Lattice parameter a and formation energy for crystals of space group P3m1

Calculations with PBE+D3 in VASP gave the lattice parameter a and formation energy shown here. The table contains 8 crystals of space group P3m1. The mean atomic mass was taken from the formula, not from the calculations.

```
crystal     a (Å)  mean atomic mass (u)  formation energy (eV/atom)
Al6PN5      3.207                  21.9                      -1.172
Ga6PN5      3.294                  43.3                      -0.390
InBP2       3.623                  46.9                       0.132
In6PN5      3.641                  65.8                       0.060
Ga4TeSeS2   3.793                  68.7                      -0.551
Ga3InSe4    3.859                  80.0                      -0.568
In4TeSeS2   4.068                  91.2                      -0.488
Cd3Hg3Se5S  4.312                 113.8                      -0.388
```

- The largest value of the formation energy is 0.132 eV/atom, for InBP2. The smallest is -1.172 eV/atom, for Al6PN5.
- The lattice parameter a varies without a clear pattern when the crystals are compared by formation energy.
- Ga6PN5 and Cd3Hg3Se5S agree closely in formation energy, with -0.390 eV/atom and -0.388 eV/atom. They differ clearly in lattice parameter a, with 3.294 Å and 4.312 Å.
- In the series Al6PN5 -1.172 eV/atom, Ga6PN5 -0.390 eV/atom, In6PN5 0.060 eV/atom, only one element changes, moving down its group. The formation energy increases every time.
- A mean formation energy of -0.216 eV/atom holds for the 4 crystals that contain indium. The remaining crystals give a mean of -0.625 eV/atom.